For 9 crystals of three elements, the mean nearest-neighbour distance, density and formation energy were calculated in VASP at the rev-vdW-DF2 level and are listed below.

| crystal | mean nearest-neighbour distance (Å) | density (g/cm³) | formation energy (eV/atom) |
|---|---|---|---|
| GeSb4Te7 (P-3m1) | 3.03 | 6.358 | -0.13 |
| Ga2Ge3Se6 (R3m) | 2.60 | 5.522 | -0.34 |
| Zr2TeS3 (Pmn2_1) | 2.58 | 4.575 | -1.34 |
| Zn2GeSe3 (P3m1) | 2.50 | 4.741 | -0.42 |
| NbTeSe (P-6m2) | 2.71 | 6.842 | -0.63 |
| TiReSe4 (P-6m2) | 2.55 | 7.225 | -0.58 |
| FeB2N3 (R32) | 1.51 | 3.683 | -0.52 |
| TaRuTe4 (P2/m) | 2.71 | 8.371 | -0.19 |
| InB5P6 (Amm2) | 1.90 | 2.823 | 0.26 |

Of all entries, InB5P6 has the highest formation energy at 0.26 eV/atom, while Zr2TeS3 has the lowest at -1.34 eV/atom. There is no evident trend linking density to formation energy in the data below.